The following table gives calculated maximum atomic spin moment and gap between filled and empty levels for 8 point defects in crystals that contain tellurium. The calculations used SCAN+rVV10 and were carried out with VASP 6.6.1. Structural relaxation was carried out separately, with r2SCAN, before the properties were computed.

<table>
<tr><th>crystal</th><th>crystal structure</th><th>defect</th><th>max. spin moment of an atom (μB)</th><th>gap between filled and empty levels (eV)</th></tr>
<tr><td>Zn4CdTeSe4</td><td>R3m</td><td>Se vacancy (site 1 of 4), cell of 29 atoms</td><td>0.00</td><td>0.02</td></tr>
<tr><td>Ga2Te5</td><td>I4/m</td><td>Pb-doped, cell of 56 atoms</td><td>0.12</td><td>0.11</td></tr>
<tr><td>AlAgTe2</td><td>I-42d</td><td>As-doped, cell of 32 atoms</td><td>0.18</td><td>0.02</td></tr>
<tr><td>ZnAg2SiTe4</td><td>I-4</td><td>I-doped, cell of 40 atoms</td><td>0.20</td><td>0.30</td></tr>
<tr><td>Mg2AlAgTe4</td><td>I-42m</td><td>Ti-doped, cell of 40 atoms</td><td>0.96</td><td>0.79</td></tr>
<tr><td>GaInTe2</td><td>I4/mcm</td><td>Ni-doped, cell of 32 atoms</td><td>1.07</td><td>0.27</td></tr>
<tr><td>ZnTe</td><td>zinc blende</td><td>Nb-doped, cell of 32 atoms</td><td>1.87</td><td>0.00</td></tr>
<tr><td>CrIn2TeO8</td><td>Cmmm</td><td>F-doped, cell of 24 atoms</td><td>2.81</td><td>0.27</td></tr>
</table>

Within the present data, the maximum atomic spin moment gives little indication of the gap between filled and empty levels. The maximum atomic spin moment ranges from 0.00 μB for the Se vacancy in Zn4CdTeSe4 to 2.81 μB for F-doped CrIn2TeO8.